The table below lists the mean nearest-neighbour distance, product of resistivity and mean free path and Drude plasma energy of 9 crystals that contain gold, as they were calculated with PBEsol in VASP.

```
crystal,mean nearest-neighbour distance (Å),resistivity × mean free path (×10⁻¹⁶ Ω m²),Drude plasma energy (eV)
Cu4AuSn (F-43m),2.5923,8.9,7.18
CoAuSn2 (P-3m1),2.6046,10.1,5.80
In2CuAu (P-3m1),2.6580,8.4,8.15
AuIr (CsCl type),2.7216,4.8,7.44
Ag2AuPd (P-6m2),2.8086,9.6,7.19
Ag2Au (Cmcm),2.8577,9.4,7.98
LuInCuAu (F-43m),2.8802,12.9,5.53
ZrAu2 (I4/mmm),2.8831,30.6,2.44
InAu5 (R32),2.8859,10.3,7.51
```

The values of the mean nearest-neighbour distance spanned the range between Cu4AuSn, with 2.5923 Å, and InAu5, with 2.8859 Å. The product of resistivity and mean free path and the mean nearest-neighbour distance went largely together: a larger product of resistivity and mean free path usually came with a larger mean nearest-neighbour distance. One exception was Cu4AuSn: its product of resistivity and mean free path was larger than that of AuIr (8.9 ×10⁻¹⁶ Ω m² against 4.8 ×10⁻¹⁶ Ω m²), yet its mean nearest-neighbour distance, 2.5923 Å, was smaller than the 2.7216 Å of AuIr.